# Band gaps across a set of crystals of space group Cm that contain oxygen

We calculated the band gaps of 9 crystals of space group Cm that contain oxygen with PBE, running the calculations in CP2K. The table gathers the results. The mean atomic mass in the table is not a result of the calculations. It follows directly from the chemical formula.

| crystal | band gap (eV) | mean atomic mass (u) |
|---|---|---|
| TaNbW2S7O | 0.000 | 73.50 |
| Y2VGaO7 | 2.850 | 37.32 |
| La2TaPO8 | 2.479 | 51.48 |
| Y2VInO7 | 3.037 | 41.42 |
| CdSnO3 | 0.252 | 55.82 |
| Mg2Al3InO8 | 2.847 | 26.60 |
| TaInBiSbO8 | 1.790 | 62.88 |
| Y2VAlO7 | 2.707 | 33.43 |
| La2TaAsO8 | 1.756 | 55.14 |

For band gap, the table runs from 0.000 eV for TaNbW2S7O up to 3.037 eV for Y2VInO7. In this table, band gap and mean atomic mass tend to pull against each other, with a larger band gap in most cases pairing with a lower mean atomic mass. The trend breaks for Y2VInO7 and Mg2Al3InO8: Y2VInO7 has a larger band gap (3.037 eV, against 2.847 eV for Mg2Al3InO8), but the mean atomic mass of Y2VInO7 is higher, at 41.42 u against 26.60 u. In Y2VAlO7 2.707 eV, Y2VGaO7 2.850 eV, Y2VInO7 3.037 eV, a single element is replaced by the next one down its group each time, and the band gap goes up with each replacement.